Using SevenNet 0.13.0 with SevenNet-l3i5, the estimated Vickers hardness, formation energy and elastic constant C33 were calculated for 6 crystals of space group P3m1, and the table below presents them side by side.

```
crystal    estimated Vickers hardness (GPa)  formation energy (eV/atom)  C33 (GPa)
Al2InAsP2                               4.9                     -0.4394     127.89
AlInAsP                                 4.9                     -0.3804     125.99
In3Sb2As                                2.1                     -0.1408      64.77
AlIn3N4                                 8.7                     -0.2341     248.31
In3AsP2                                 4.4                     -0.2252     103.16
Al2GaB3N6                              10.1                     -0.7771     521.18
```

In3Sb2As stands out with a formation energy of -0.1408 eV/atom, the highest in the table, while the formation energy of Al2GaB3N6, at -0.7771 eV/atom, is the lowest. A general trend links the two properties, in that a higher elastic constant C33 usually comes with a lower formation energy. AlIn3N4 and Al2InAsP2 run against this tendency. AlIn3N4 has the higher elastic constant C33 (248.31 GPa against 127.89 GPa), while its formation energy of -0.2341 eV/atom is higher than the -0.4394 eV/atom of Al2InAsP2.